# Maximum zone-centre phonon frequency without LO shift and shear modulus in a set of crystals that contain indium

All of the numbers in the following table come from calculations with r2SCAN, run in the unnamed plane-wave code. They give the maximum zone-centre phonon frequency without LO shift and shear modulus of 15 crystals that contain indium.

```
crystal            structure  max. phonon at Γ, no LO shift (cm⁻¹)  shear modulus (GPa)
ScAl2InN4             P4/mmm                                 773.8               159.27
InBP2                  P-4m2                                 644.9                61.23
YScInN3                 P3m1                                 604.2               109.54
In2CdO4               spinel                                 601.9                47.54
Sc2InN3                 Immm                                 559.8               132.90
Sc3InN4                Pm-3m                                 546.2               144.41
TiInO3      cubic perovskite                                 533.6                77.24
Sc3InC                 Pm-3m                                 454.4                89.49
Al5InP6                 P31m                                 448.8                47.07
AlIn3Sb3P                R3m                                 349.4                26.90
GaInAg2S4                I-4                                 342.6                17.28
LiInCo4Se8             F-43m                                 337.8                36.79
In5AsP4                  I-4                                 337.5                33.19
In2SbP                 P-4m2                                 279.7                26.78
Mg3ZnIn2               P-62m                                 239.5                13.03
```

Of all the crystals listed, ScAl2InN4 has the highest shear modulus (159.27 GPa) and Mg3ZnIn2 the lowest (13.03 GPa). As a rule of thumb for this table, a higher maximum zone-centre phonon frequency without LO shift mostly comes with a higher shear modulus, even if not every pair of crystals follows it. Not every pair follows the trend, however. InBP2 has a higher maximum zone-centre phonon frequency without LO shift than Sc3InN4, with 644.9 cm⁻¹ compared with 546.2 cm⁻¹, but its shear modulus of 61.23 GPa is lower than the 144.41 GPa of Sc3InN4. If we separate the crystals that contain nitrogen from the others, we find a mean shear modulus of 136.53 GPa for these 4 and 43.32 GPa for the remaining ones. The maximum zone-centre phonon frequency without LO shift of YScInN3 (604.2 cm⁻¹) is almost equal to that of In2CdO4 (601.9 cm⁻¹), and yet their values of shear modulus are clearly apart: 109.54 GPa for YScInN3 and 47.54 GPa for In2CdO4.